For 6 lanthanum-doped crystals we calculated the substitution energy and change in volume per atom with r2SCAN+rVV10 in the unnamed code, and the table collects those values.

| crystal | crystal structure | defect | substitution energy (eV) | change in volume (%) |
|---|---|---|---|---|
| WS2 | P6_3/mmc | La-doped, cell of 24 atoms | 2.88 | 6.5 |
| SrC2 | I4/mmm | La-doped, cell of 24 atoms | -0.32 | -2.1 |
| TiO2 | I4_1/amd | La-doped, cell of 30 atoms | 3.77 | 7.3 |
| Ba3P4 | Fdd2 | La-doped, cell of 28 atoms | 0.01 | -2.0 |
| MoTe2 | P6_3/mmc | La-doped, cell of 24 atoms | 0.21 | 5.3 |
| Sc2O3 | C2/m | La-doped, cell of 30 atoms | 1.84 | 4.3 |

Among these crystals, La-doped TiO2 has the largest change in volume per atom, 7.3 %, while La-doped SrC2 has the smallest, -2.1 %. So substitution energy and change in volume per atom tend to rise together, and a higher substitution energy generally means a larger change in volume per atom. If you compare La-doped Sc2O3 with La-doped MoTe2, it goes against the trend. La-doped Sc2O3 has the higher substitution energy (1.84 eV against 0.21 eV), and still its change in volume per atom (4.3 %) is smaller than that of La-doped MoTe2 (5.3 %).